The mean nearest-neighbour distance, density and density of states near the Fermi level of crystals of space group I4/mmm that contain niobium

The following table gives the mean nearest-neighbour distance, density and density of states near the Fermi level of 8 crystals of space group I4/mmm that contain niobium. Every value in it was calculated with HISS in the unnamed code.

```
crystal   mean nearest-neighbour distance (Å)  density (g/cm³)  DOS within 0.2 eV of the Fermi level (states/eV per atom)
Nb2V                                   2.7043             8.03                                                        1.2
TaNb6                                  2.8464             9.80                                                        1.1
Nb2W                                   2.7739            11.99                                                        0.8
ZrNb2CN2                               2.1821             7.88                                                        0.3
Nb2VCN2                                2.0673             7.52                                                        0.3
Nb2MoCN2                               2.1030             8.49                                                        0.3
TiNb2CN2                               2.1014             7.32                                                        0.3
NbGe2                                  2.7496             8.31                                                        0.2
```

Of the crystals in the table, TaNb6 has the largest mean nearest-neighbour distance (2.8464 Å) and Nb2VCN2 the smallest (2.0673 Å). Broadly, I see mean nearest-neighbour distance and density rising and falling together here, in the sense that a larger mean nearest-neighbour distance tends to come with a higher density.

Compare Nb2V and Nb2MoCN2. The mean nearest-neighbour distance is 2.7043 Å for Nb2V and 2.1030 Å for Nb2MoCN2, the density 8.03 g/cm³ and 8.49 g/cm³. Here the crystal with the larger mean nearest-neighbour distance has the lower density, contrary to the trend. Nb2W and NbGe2 have nearly the same mean nearest-neighbour distance (2.7739 Å and 2.7496 Å), but their density differs clearly: 11.99 g/cm³ against 8.31 g/cm³.